# A computational survey of maximum shift of a host atom, outward shift of the neighbours and defect formation energy in point defects in crystals that contain selenium

Using Quantum ESPRESSO at the LDA level, I obtained the maximum shift of a host atom, outward shift of the neighbours and defect formation energy for 8 point defects in crystals that contain selenium, as tabulated below.

\begin{tabular}{lrrrrr}
\hline
crystal & crystal structure & defect & max. shift of a host atom (Å) & mean outward shift of neighbours (Å) & defect formation energy (eV) \\
\hline
CdHgSeS & P3m1 & Cd vacancy, cell of 35 atoms & 0.329 & -0.2 & 2.95 \\
Zn4SeS3 & P3m1 & Zn vacancy (site 4 of 4), cell of 31 atoms & 0.151 & -0.1 & 3.88 \\
MoSeS & P6\_3mc & Se vacancy, cell of 23 atoms & 0.049 & 0.0 & 2.87 \\
Sn2Pb3TeSe4 & I4mm & Pb vacancy (next to 5 Se and 1 Te), cell of 29 atoms & 0.259 & 0.0 & 2.13 \\
Sn6Te2SeS3 & C2/m & Se-on-S antisite (site 2 of 2), cell of 24 atoms & 0.059 & 0.1 & 0.24 \\
MoTeSe & P-3m1 & Te-on-Se antisite, +1.2\% biaxial strain in the (0001) plane, cell of 24 atoms & 0.059 & 0.1 & 0.51 \\
Cd2SeS & Pmn2\_1 & Se-on-S antisite, cell of 32 atoms & 0.090 & 0.1 & 0.29 \\
NbSe2 & – & Se vacancy, sheet, cell of 35 atoms & 0.565 & 0.3 & 1.96 \\
\hline
\end{tabular}

As a rule, though not without exceptions, the crystals with a higher defect formation energy are those whose outward shift of the neighbours is smaller. An exception: the Se vacancy in NbSe2 has a higher defect formation energy than the Se-on-S antisite in Sn6Te2SeS3 (1.96 eV against 0.24 eV), yet its outward shift of the neighbours of 0.3 Å is larger than the 0.1 Å of the Se-on-S antisite in Sn6Te2SeS3.

Defect energies are given for neutral defects, with atoms exchanged with the pure elements.